**Calculated surface energy, mean nearest-neighbour distance, electron affinity and minimum direct gap for films that contain magnesium**

Below are the surface energy, mean nearest-neighbour distance, electron affinity and minimum direct gap of 19 films that contain magnesium, all calculated with PBEsol in GPAW 26.7.0.

```
crystal          crystal structure    film  surface energy (J/m²)  mean nearest-neighbour distance (Å)  electron affinity (eV)  minimum direct gap (eV)
MgGeAs2(110)                 I-42d   6.3 Å                  0.663                               2.4479                   4.723                     0.40
CaMg2Bi2(0001)               P-3m1  15.2 Å                  0.553                               2.9442                   3.139                     0.66
MgGeN2(11-20)                 P3m1   9.6 Å                  1.181                               1.8659                   4.083                     0.78
Mg2Ge(111)            antifluorite  11.0 Å                  0.642                               2.7197                   2.868                     0.78
MgGeSb2(11-20)                P3m1   4.4 Å                  0.320                               2.5952                   4.276                     0.96
MgGeP2(110)                  I-42d   8.2 Å                  0.797                               2.3445                   4.413                     1.04
MgTe2(110)                    Pa-3   5.0 Å                  0.441                               2.7803                   3.935                     1.17
MgS2(11-20)                   R-3m   5.9 Å                  0.676                               2.2292                   3.772                     1.35
MgZn4S5(100)                   I-4  12.8 Å                  0.998                               2.2579                   4.423                     1.64
MgHfTiO5(001)                 C2/m  10.1 Å                  1.832                               1.9226                   3.835                     2.11
MgSe(001)                rock salt  13.6 Å                  0.410                               2.6787                   3.507                     2.14
Mg2CdO3(110)                I4/mmm   4.4 Å                  0.736                               2.1134                   3.240                     2.21
CaMgTe2(11-20)                P3m1  11.8 Å                  0.301                               2.8223                   2.885                     2.43
MgZnSe2(10-10)              P6_3mc   3.5 Å                  0.362                               2.3950                   3.484                     2.49
MgZn2S3(11-20)                P3m1   7.7 Å                  0.536                               2.2910                   3.469                     2.68
MgZnHgS3(11-20)               P3m1   4.0 Å                  0.299                               2.2856                   3.595                     2.76
MgTe(10-10)               wurtzite   4.0 Å                  0.301                               2.7196                   2.970                     2.88
Mg2ZnO3(001)                I4/mmm   6.3 Å                  0.964                               2.0943                   2.423                     3.12
MgO(001)                 rock salt   4.2 Å                  1.014                               2.1098                   1.907                     3.42
```

Crystals with a higher surface energy mostly have a smaller mean nearest-neighbour distance, though not in every case. Compare CaMg2Bi2(0001) with MgZnHgS3(11-20). The surface energy of CaMg2Bi2(0001) is higher (0.553 J/m² against 0.299 J/m²), and still its mean nearest-neighbour distance of 2.9442 Å is larger than that of MgZnHgS3(11-20), which is 2.2856 Å. Likewise, Mg2Ge(111) has a higher surface energy than MgZnSe2(10-10), 0.642 J/m² against 0.362 J/m², but a larger mean nearest-neighbour distance, 2.7197 Å against 2.3950 Å. Averaged over the 4 crystals that contain oxygen, the surface energy comes to 1.137 J/m². For the rest it is 0.565 J/m².